### Computed formation energies for crystals that contain silicon

Using VASP 6.6.1, the formation energies were calculated at the PBE level for 15 crystals that contain silicon, and the values are summarised in the following table. The mean atomic mass is not a calculated quantity but follows directly from the chemical formula.

```
crystal      structure  formation energy (eV/atom)  mean atomic mass (u)
SiGeSn2N4         Pma2                       -0.16                  49.3
TmNi2SiB          Cmcm                       -0.56                  65.0
Hf3WSi2             C2                       -0.57                 129.2
TaPt4MoSi6          Pm                       -0.63                 102.1
Cr4Al13Si4       F-43m                       -0.18                  32.0
Mn2CrSiB        I4/mcm                       -0.12                  40.2
TiCoPd3Si10        R3m                       -0.26                  47.1
NiPdSi2         P2_1/m                       -0.50                  55.3
Cr4Ir7Si6        Im-3m                       -0.41                 101.3
Al9Co3Si      P6_3/mmc                       -0.36                  34.4
SrSi2         I4_1/amd                       -0.36                  47.9
ZnSiBiP            R3m                        0.23                  83.4
Au7SiGe           P3m1                        0.09                 164.4
CaLi2Si          Pm-3m                       -0.08                  20.5
Na4SiGeS6           Cm                       -0.92                  32.1
```

The highest formation energy in the table is that of ZnSiBiP (0.23 eV/atom), and the lowest is that of Na4SiGeS6 (-0.92 eV/atom). For the crystals in the table, the formation energy and the mean atomic mass appear to be unrelated.